Table of bulk modulus and band gap: crystals of space group R-3

The table lists the bulk modulus and band gap of 18 crystals of space group R-3, calculated with r2SCAN in the unnamed plane-wave code.

| crystal | bulk modulus (GPa) | band gap (eV) |
|---|---|---|
| Al3GaO6 | 206 | 5.73 |
| TiNiO3 | 203 | 2.20 |
| GaInO3 | 202 | 2.43 |
| ZnGeO3 | 195 | 3.20 |
| La2MnNiO6 | 182 | 1.66 |
| MgTiO3 | 179 | 4.06 |
| Lu3AlO6 | 177 | 4.96 |
| ZnSnO3 | 170 | 2.20 |
| Li2NbSbO6 | 157 | 3.43 |
| La2MnCdO6 | 151 | 2.54 |
| CaLa2MnO6 | 140 | 3.09 |
| Ca2ScBiO6 | 130 | 2.88 |
| PdPt3Se8 | 112 | 0.00 |
| Pd3PtSe8 | 96 | 0.00 |
| Al6Ag | 94 | 0.00 |
| CoPtH6 | 56 | 0.00 |
| Sn | 40 | 0.00 |
| MnCoF6 | 34 | 0.82 |

Crystals with a larger band gap mostly have a higher bulk modulus as well. Compare Li2NbSbO6 and TiNiO3: the band gap is 3.43 eV against 2.20 eV, so larger for Li2NbSbO6, but the bulk modulus of Li2NbSbO6, 157 GPa, is lower than the 203 GPa of TiNiO3.